Crystals of two elements: calculated maximum atomic spin moments

I calculated maximum atomic spin moments for 6 crystals of two elements with PBE, using GPAW. The results are collected in the table below. I did not calculate the mean atomic mass. It is taken from the formula of each crystal.

<table>
<tr><th>crystal</th><th>structure</th><th>mean atomic mass (u)</th><th>max. spin moment of an atom (μB)</th></tr>
<tr><td>Co3Re</td><td>Imm2</td><td>90.8</td><td>1.0</td></tr>
<tr><td>CuRh2</td><td>I4/mcm</td><td>89.8</td><td>0.8</td></tr>
<tr><td>CoAg</td><td>Fdd2</td><td>83.4</td><td>1.8</td></tr>
<tr><td>Fe5Pt</td><td>P-3m1</td><td>79.1</td><td>2.8</td></tr>
<tr><td>FeB</td><td>Cmcm</td><td>33.3</td><td>1.5</td></tr>
<tr><td>MnF2</td><td>rutile</td><td>31.0</td><td>4.5</td></tr>
</table>

Of all the crystals, MnF2 has the largest maximum atomic spin moment, at 4.5 μB, and CuRh2 has the smallest, at 0.8 μB. Crystals with a larger maximum atomic spin moment mostly have a lower mean atomic mass. Co3Re and CuRh2 are an exception. Co3Re has the larger maximum atomic spin moment (1.0 μB against 0.8 μB). Yet its mean atomic mass is higher, at 90.8 u against 89.8 u.